**Crystals of space group R-3m: Drude plasma energy, c-axis phonon-limited resistivity at 300 K and formation energy**

Calculations with r2SCAN in the unnamed plane-wave code gave the Drude plasma energy, c-axis phonon-limited resistivity at 300 K and formation energy of 8 crystals of space group R-3m. The table shows the results.

```
crystal,Drude plasma energy (eV),c-axis phonon-limited resistivity at 300 K (μΩ cm),formation energy (eV/atom)
RhIr,9.87,6,-0.021
NiIr,7.78,9,0.038
HfTiN2,7.10,25,-1.894
YZrN2,6.15,13,-1.988
LaHfN2,5.27,32,-1.779
Sc2PSe,4.42,27,-1.869
Zr3Mo2,3.97,39,-0.023
Ta2Al3Ni,3.58,18,-0.522
```

RhIr has the highest Drude plasma energy in the table, 9.87 eV. Ta2Al3Ni has the lowest, 3.58 eV. The Drude plasma energy tends to fall as the c-axis phonon-limited resistivity at 300 K rises. When the c-axis phonon-limited resistivity at 300 K is higher, the Drude plasma energy is mostly lower. LaHfN2 and Ta2Al3Ni break the pattern. The c-axis phonon-limited resistivity at 300 K is 32 μΩ cm for LaHfN2 and 18 μΩ cm for Ta2Al3Ni. The Drude plasma energy is 5.27 eV for LaHfN2 and 3.58 eV for Ta2Al3Ni, so that of LaHfN2 is higher.